Calculated band gap, effective electron mass, mean nearest-neighbour distance and formation energy for crystals that contain strontium

Each row is one of 10 crystals that contain strontium. The columns hold the band gap, effective electron mass, mean nearest-neighbour distance and formation energy. We calculated them in the unnamed plane-wave code with PBE.

| crystal | band gap (eV) | electron mass (mₑ) | mean nearest-neighbour distance (Å) | formation energy (eV/atom) |
|---|---|---|---|---|
| SrHfAl2O6 (P4/mmm) | 2.17 | 0.6 | 1.9929 | -2.8735 |
| Sr2ZrHfO6 (P4mm) | 3.47 | 0.6 | 2.1871 | -3.2684 |
| BaSrZrPbO6 (Pmm2) | 1.42 | 0.3 | 2.2343 | -2.4442 |
| Ba3SrZr4O12 (Im-3m) | 3.21 | 0.5 | 2.2806 | -3.2722 |
| BaSr2MgSn2O8 (P-3m1) | 2.22 | 0.4 | 2.0867 | -2.1999 |
| BaSrTiPbO6 (Pmm2) | 1.23 | 0.7 | 2.1155 | -2.3621 |
| SrCaHf2O6 (P4/mmm) | 3.73 | 0.5 | 2.2365 | -3.2317 |
| SrCdAg4O4 (C2) | 0.54 | 0.5 | 2.1260 | -0.7724 |
| BaSrO4 (P4/mmm) | 2.62 | 0.6 | 1.8912 | -1.8504 |
| BaSrZrHfO6 (F-43m) | 3.45 | 0.5 | 2.2652 | -3.2828 |

SrCaHf2O6 has the largest band gap in the table, at 3.73 eV. SrCdAg4O4 has the smallest band gap, at 0.54 eV. In most cases a higher formation energy goes with a smaller band gap.

The tendency does not always hold. For BaSrO4 the formation energy is -1.8504 eV/atom, for BaSrZrPbO6 it is -2.4442 eV/atom. The band gap of BaSrO4 is 2.62 eV, which is larger than the 1.42 eV of BaSrZrPbO6. The mean band gap is 3.21 eV for the 4 crystals that contain hafnium. It is 1.87 eV for all the others.